## Computed change in volume per atom, substitution energy and density of states near the Fermi level of point defects in crystals that contain platinum

The following table gives calculated change in volume per atom, substitution energy and density of states near the Fermi level for 15 point defects in crystals that contain platinum. The calculations used PBE as implemented in VASP.

| crystal | crystal structure | defect | change in volume (%) | substitution energy (eV) | DOS within 0.4 eV of the Fermi level (states/eV per atom) |
|---|---|---|---|---|---|
| PtIrSi2 | Pmn2_1 | As-doped, cell of 32 atoms | 0.81 | 1.25 | 0.2 |
| GaPt | P2_13 | Si-doped, cell of 32 atoms | −0.46 | 0.07 | 0.2 |
| InPt5P | P4/mmm | Ge-doped, cell of 28 atoms | 0.94 | 0.24 | 0.3 |
| PdPt3Si2 | C222 | Au-doped, cell of 24 atoms | 1.05 | 1.26 | 0.3 |
| MgHgPtSi | P6_3mc | Ag-doped, cell of 32 atoms | −1.06 | −0.82 | 0.3 |
| MnPtSb | half-Heusler | Sn-doped, cell of 24 atoms | −0.35 | 0.01 | 0.3 |
| Pt3SiGe | Cmcm | Sb-doped, cell of 30 atoms | 1.70 | 0.60 | 0.3 |
| PdPtSi | half-Heusler | Ni-doped, cell of 24 atoms | −1.11 | 0.33 | 0.4 |
| PtSb | NiAs type | Au-doped, cell of 32 atoms | 0.78 | 0.79 | 0.5 |
| PtIrO4 | P-42_1m | N-doped, cell of 24 atoms | −0.13 | 1.87 | 0.5 |
| PtRhO4 | Cmmm | Bi-doped, cell of 24 atoms | 4.34 | −0.66 | 0.6 |
| SrPt2 | cubic Laves | Zr-doped, cell of 24 atoms | −1.70 | 0.91 | 0.6 |
| MnPt3 | Cu3Au type | Ag-doped, cell of 32 atoms | 0.56 | 1.57 | 0.9 |
| Fe6PdPt | P4/mmm | Pb-doped, cell of 32 atoms | 1.24 | 1.95 | 1.1 |
| Pt | fcc | Au-doped, cell of 27 atoms | 0.49 | 0.29 | 1.5 |

Knowing the substitution energy of one of these crystals gives little indication of its change in volume per atom. Each defect is neutral, and its energy is calculated for atoms exchanged with the pure elements.